Each row gives the volume per atom and density of one of 11 crystals of space group P-6m2, as calculated with r2SCAN+rVV10 in the unnamed plane-wave code.

```
crystal   volume per atom (Å³)  density (g/cm³)
CdPbSe2                   34.5              5.7
ZnPbS2                    27.7              5.0
In2BrN                    25.9              5.2
Al2IN                     20.7              3.9
Mo2Se3S                   20.0              6.4
ZnSnN2                    14.6              6.0
AlRu5                     13.5             10.9
NiRu5                     13.0             12.0
GaCu6Sn                   12.9              9.1
TiNi6Si4                  11.6              6.6
TaNi6Si4                  11.6              8.4
```

Averaged over the 3 crystals that contain nickel, the volume per atom is 12.1 Å³. For the remaining crystals it is 21.2 Å³. Crystals with a larger volume per atom mostly have a lower density. CdPbSe2 and Al2IN do not fit. The volume per atom is larger for CdPbSe2 (34.5 Å³ against 20.7 Å³), while the density of CdPbSe2 is higher (5.7 g/cm³ against 3.9 g/cm³). CdPbSe2 is denser than Al2IN although its volume per atom is larger. The reason is that its atoms are heavier on average: 119 u against 49 u. The trend fails for AlRu5 and TiNi6Si4 as well: although AlRu5 has the larger volume per atom of the two (13.5 Å³, compared with 11.6 Å³ for TiNi6Si4), its density of 10.9 g/cm³ is higher than the 6.6 g/cm³ of TiNi6Si4. Although AlRu5 has the larger volume per atom, it is denser than TiNi6Si4, since its atoms weigh more on average, 89 u against 47 u.